The following values of density, formation energy and mean nearest-neighbour distance for 19 crystals of space group R-3c are calculated, not measured. The calculations used PET-MAD-S 1.6 as implemented in UPET 0.3.1. Unlike the other columns, the mean atomic mass is fixed by the formula and was not calculated.

\begin{tabular}{lrrrr}
\hline
crystal & density (g/cm³) & mean atomic mass (u) & formation energy (eV/atom) & mean nearest-neighbour distance (Å) \\
\hline
Ga2C3N6 & 3.492 & 23.59 & -0.13 & 1.366 \\
In2C3N6 & 3.791 & 31.79 & -0.10 & 1.399 \\
AlH3 & 1.460 & 7.50 & -0.03 & 1.706 \\
RhF3 & 5.658 & 39.98 & -1.82 & 1.982 \\
ScF3 & 2.599 & 25.49 & -4.28 & 2.016 \\
Na2H3 & 1.251 & 9.80 & 0.30 & 2.206 \\
Na2F3 & 2.518 & 20.59 & -2.20 & 2.234 \\
Zr3N2 & 6.919 & 60.34 & -1.67 & 2.261 \\
ZrHgS3 & 5.675 & 77.60 & -1.11 & 2.498 \\
ZrCdS3 & 4.447 & 59.96 & -1.32 & 2.499 \\
CsSrF3 & 4.282 & 55.50 & -3.71 & 2.536 \\
LaWAs3 & 7.989 & 109.50 & -0.51 & 2.614 \\
Cu2AgSn3 & 8.110 & 98.52 & 0.07 & 2.619 \\
LaAlSe3 & 5.606 & 80.56 & -1.57 & 2.621 \\
VAl5 & 3.441 & 30.98 & -0.16 & 2.696 \\
CuAg2Sn3 & 8.106 & 105.90 & 0.11 & 2.724 \\
Na2Cl3 & 2.029 & 30.47 & -1.44 & 2.749 \\
Li2I3 & 4.327 & 78.92 & -1.10 & 2.846 \\
Na2Br3 & 3.367 & 57.14 & -1.33 & 2.931 \\
\hline
\end{tabular}

The mean atomic mass and the density tend to go up and down together across the table. Compare In2C3N6 and Na2Br3: the density is higher for In2C3N6 (3.791 g/cm³ as opposed to 3.367 g/cm³), yet the mean atomic mass of In2C3N6 is lower, at 31.79 u against 57.14 u.

More room per atom, 28.183 Å³ against 13.926 Å³, explains why Na2Br3 is less dense than In2C3N6 although its atoms are heavier. Density being mean atomic mass divided by volume per atom, the volume wins out here. Another exception is RhF3, whose density of 5.658 g/cm³ is higher than the 4.327 g/cm³ of Li2I3, while its mean atomic mass of 39.98 u is nonetheless lower than that of Li2I3, which is 78.92 u. Density is mean atomic mass over volume per atom. For Li2I3 the volume per atom is 30.286 Å³ and for RhF3 it is 11.733 Å³, and this difference outweighs the heavier atoms of Li2I3, which is why Li2I3 is the less dense of the pair. The density is highest for Cu2AgSn3, at 8.110 g/cm³, and lowest for Na2H3, at 1.251 g/cm³.